## On the minimum direct gap, lattice parameter a and effective electron mass of crystals of space group P-4m2 that contain chlorine

Collected below are the minimum direct gap, lattice parameter a and effective electron mass of 8 crystals of space group P-4m2 that contain chlorine, obtained from PBE calculations carried out with the unnamed code.

| crystal | minimum direct gap (eV) | a (Å) | electron mass (mₑ) |
|---|---|---|---|
| Cs2Sr2I3Cl3 | 4.029 | 6.1293 | 0.38 |
| Cs2Pb2I3Cl3 | 1.894 | 6.0982 | 0.51 |
| Tl2Cd2I3Cl3 | 1.485 | 5.0300 | 0.40 |
| K2Cd2I3Cl3 | 1.151 | 5.0359 | 0.31 |
| Rb2Cd2I3Cl3 | 0.894 | 5.6534 | 0.17 |
| Cs2Ge2I3Cl3 | 0.782 | 5.7550 | 0.18 |
| Cs2Sn2I3Cl3 | 0.771 | 6.0282 | 0.24 |
| Cs2Cd2I3Cl3 | 0.762 | 5.7145 | 0.15 |

In this set, knowing the lattice parameter a of a crystal says little about its minimum direct gap. In the series K2Cd2I3Cl3 5.0359 Å, Rb2Cd2I3Cl3 5.6534 Å, Cs2Cd2I3Cl3 5.7145 Å, one element is replaced at each step by the next member down its group, and the lattice parameter a rises each time.